The table below lists the change in volume per atom, maximum gap near the Fermi level and maximum atomic spin moment of 17 tellurium-doped crystals, all of which were calculated with PBE in VASP.

```
crystal     crystal structure                                                             defect  change in volume (%)  max. gap near the Fermi level (eV)  max. spin moment of an atom (μB)
NaLiCl2O8                Amm2                                         Te-doped, cell of 24 atoms                   9.1                                 3.2                             0.143
LaClO                  P4/nmm                                         Te-doped, cell of 24 atoms                   5.3                                 3.0                             0.375
CaHCl                P6_3/mmc                                         Te-doped, cell of 24 atoms                   4.0                                 3.2                             0.307
CaH2CClO3                C2/m                                         Te-doped, cell of 32 atoms                   3.7                                 1.7                             0.429
K4NaCl5                  R-3m                                         Te-doped, cell of 30 atoms                   3.2                                 3.0                             0.432
KNaCl2                 P4/mmm                                         Te-doped, cell of 32 atoms                   3.2                                 2.9                             0.443
Na4AgCl5                 Immm                                         Te-doped, cell of 30 atoms                   3.1                                 2.1                             0.274
PbICl                    Pnma                                         Te-doped, cell of 24 atoms                   2.7                                 2.0                             0.320
MgCl2                P4_2/mnm  Te-doped, −1% biaxial strain in the (001) plane, cell of 24 atoms                   2.4                                 2.4                             0.457
Cs2HfCl6                Fm-3m                                         Te-doped, cell of 36 atoms                   2.2                                 2.4                             0.426
K4I3Cl                  Pm-3m                                         Te-doped, cell of 32 atoms                   1.5                                 2.7                             0.416
Na3BrO                  Pm-3m                                         Te-doped, cell of 40 atoms                   1.3                                 1.9                             0.138
Cs2PtCl6                Fm-3m                                         Te-doped, cell of 36 atoms                   0.8                                 0.5                             0.465
TlCl                rock salt                                         Te-doped, cell of 32 atoms                   0.3                                 1.8                             0.301
CsRb3ICl3               Pm-3m                                         Te-doped, cell of 32 atoms                   0.2                                 3.4                             0.419
K2IBr                  P4/mmm                                         Te-doped, cell of 32 atoms                  −0.3                                 2.4                             0.356
Li4PbSe2I2             P4/mmm                                         Te-doped, cell of 36 atoms                  −1.2                                 0.7                             0.067
```

The change in volume per atom and the maximum atomic spin moment do not appear to be connected in any clear way for these crystals. Of all the entries, Te-doped Cs2PtCl6 shows the largest maximum atomic spin moment, namely 0.465 μB, and Te-doped Li4PbSe2I2 the smallest, namely 0.067 μB.